**Computed values for crystals that contain oxygen: band gaps**

The table lists the band gaps of 11 crystals that contain oxygen. The values were calculated with LDA in Quantum ESPRESSO 7.5. Before the calculations, all structures were relaxed with PBE. The mean atomic mass comes from the formula alone, not from the calculations.

```
crystal	mean atomic mass (u)	band gap (eV)
BaMgPt6O8 (Pm-3)	91	0.0
ZrHfGeSnO8 (I-4)	49	3.2
Zr2HfGeO8 (P-4m2)	47	0.9
HfO2 (P2_1/c)	70	4.0
BaSr2P2O8 (R-3m)	39	5.1
HfTiO4 (Pmmm)	48	1.8
BaCaTiNbO6 (P4mm)	41	0.0
WP2O8 (Pnnm)	34	1.7
Ba2CoMoO6 (Fm-3m)	53	0.0
Na2TaNbO6 (Amm2)	42	2.2
CdSO4 (Cmcm)	35	2.6
```

No clear link between the mean atomic mass and the band gap appears in these data. Calculations with LDA usually underestimate band gaps compared with measurement.